# Crystals of three elements compared by band gap, effective hole mass and effective electron mass

This memo covers 15 crystals of three elements. Their band gap, effective hole mass and effective electron mass come from PBEsol calculations run in Elk 10.4.9 and are given in the table that follows. Keep in mind that the geometries come from an earlier relaxation with r2SCAN. The mean atomic mass in the table is not a calculated result. It follows directly from the formula.

```
crystal                    band gap (eV)  hole mass (mₑ)  mean atomic mass (u)  electron mass (mₑ)
CsCaH3 (cubic perovskite)           2.94             0.8                 35.20               0.453
KAgCl2 (P-3m1)                      2.48             1.5                 54.47               0.375
Ca2SO (P4/mmm)                      2.23             0.7                 32.05               0.407
CsBaH3 (cubic perovskite)           1.97             0.7                 54.65               0.493
AlInP2 (P3m1)                       1.37             0.3                 50.94               0.349
ZrGeO4 (Cmmm)                       1.32             1.7                 37.98               0.372
YInN2 (P3m1)                        1.23             0.4                 57.94               0.176
ZrSO (half-Heusler)                 1.09             0.6                 46.43               0.443
HfIrSb (half-Heusler)               0.91             0.3                164.16               0.183
TiIrAs (half-Heusler)               0.74             0.4                105.00               0.210
TaRuP (half-Heusler)                0.51             0.6                104.33               0.291
TaRuBi (half-Heusler)               0.44             0.6                163.67               0.183
NbRuBi (half-Heusler)               0.40             0.7                134.32               0.301
GaBP2 (P-4m2)                       0.34             0.2                 35.62               0.256
NbRuAs (half-Heusler)               0.30             0.6                 89.63               0.289
```

The table shows a positive tendency between effective electron mass and effective hole mass. A larger effective electron mass mostly comes with a larger effective hole mass. A counterexample: AlInP2 (effective electron mass 0.349 mₑ, effective hole mass 0.3 mₑ) and TaRuBi (effective electron mass 0.183 mₑ, effective hole mass 0.6 mₑ). The effective electron mass of AlInP2 is larger, yet its effective hole mass is smaller.

The largest effective electron mass in the table belongs to CsBaH3, and the smallest effective electron mass belongs to YInN2. Averaged over the 3 crystals that contain oxygen, the effective electron mass is 0.407 mₑ, compared with 0.297 mₑ for the remaining crystals.